**Calculated change in volume per atom, maximum gap near the Fermi level and distance to the site's neighbours of point defects in crystals that contain copper**

For 14 point defects in crystals that contain copper, the change in volume per atom, maximum gap near the Fermi level and distance to the site's neighbours were calculated with HSE06, using the unnamed code. The values are given in the table below.

| crystal | crystal structure | defect | change in volume (%) | max. gap near the Fermi level (eV) | mean distance to neighbours (Å) |
|---|---|---|---|---|---|
| GaCuTe2 | I-42d | Zn-doped, cell of 32 atoms | -0.369 | 1.324 | 2.6438 |
| Cu2ZnSnSe4 | I-4 | Mg-doped, cell of 40 atoms | -0.821 | 0.895 | 2.5598 |
| CuScO2 | P6_3/mmc | S-doped, cell of 32 atoms | 1.893 | 3.262 | 2.1099 |
| InCuSe2 | I-42d | 10% Be | -0.243 | 0.782 | 2.2868 |
| Cu2ZnSnS4 | I-4 | 20% Si | -1.867 | 1.623 | 2.1581 |
| Cu2HgSiTe4 | I-42m | Zn-doped, cell of 40 atoms | -0.919 | 0.964 | 2.7032 |
| InCuTe2 | I-42d | S-doped, cell of 32 atoms | -2.075 | 0.995 | 2.4543 |
| GaCuHg2S4 | I-4 | 25% Ag | -1.519 | 1.146 | 2.5314 |
| BaScCuSe3 | Cmcm | 16.7% Pb | 3.622 | 1.244 | 2.7850 |
| ZnCu2GeS4 | I-42m | 12.5% Cl | 3.694 | 0.529 | 2.5552 |
| CuAgHgGeTe4 | I-4 | Ga-doped, cell of 32 atoms | -0.121 | 0.313 | 2.6334 |
| CuInS2 | I-42d | 25% Ga | -3.028 | 1.472 | 2.3143 |
| CuCSN | R3m | Sb-doped, cell of 32 atoms | 3.260 | 2.414 | 2.0853 |
| ZnCu2SiSe4 | Pmn2_1 | 12.5% Cd | 0.737 | 1.668 | 2.6410 |

Of the crystals listed, ZnCu2GeS4 with 12.5% Cl has the largest change in volume per atom, at 3.694 %, and CuInS2 with 25% Ga the smallest, at -3.028 %. The distance to the site's neighbours and the change in volume per atom do not appear to be related in any clear way here. The mean change in volume per atom is -1.782 % among the 3 crystals that contain indium and 0.690 % among those that do not. InCuSe2 with 10% Be and CuInS2 with 25% Ga have nearly the same distance to the site's neighbours (2.2868 Å and 2.3143 Å), but clearly different values of the change in volume per atom (-0.243 % and -3.028 %).